### Calculated band gaps of crystals that contain zinc

Using FLEUR MaX-R8.1, I obtained the band gaps of 10 crystals that contain zinc at the LDA level. These calculated values are listed in the table. For the geometries, I used structures relaxed beforehand with a different method, r2SCAN. The mean atomic mass is given for reference and comes from the chemical formula, not from any calculation. It is well established that LDA tends to give band gaps below the measured values.

```
crystal,structure,mean atomic mass (u),band gap (eV)
LiZnP,half-Heusler,34.43,1.17
MgZn4O5,C2/m,36.58,1.42
HfZn3Ga3,R-3m,83.40,0.00
ZnS,rock salt,48.72,0.00
Zn2GaIn3O8,R-3m,48.07,1.40
BaZn3Ga,I4mm,80.64,0.00
Mg3ZnS4,C2/m,33.32,1.50
Zn3Pt,P-6m2,97.81,0.00
Zn3TeSeS,Imm2,72.46,0.87
NaZnSb,P4/nmm,70.04,0.00
```

As a rule, though not without exception, a crystal with a larger band gap has a lower mean atomic mass here. This does not hold for Zn3TeSeS and ZnS. Although Zn3TeSeS has the larger band gap (0.87 eV against 0.00 eV), its mean atomic mass (72.46 u) is higher than that of ZnS (48.72 u).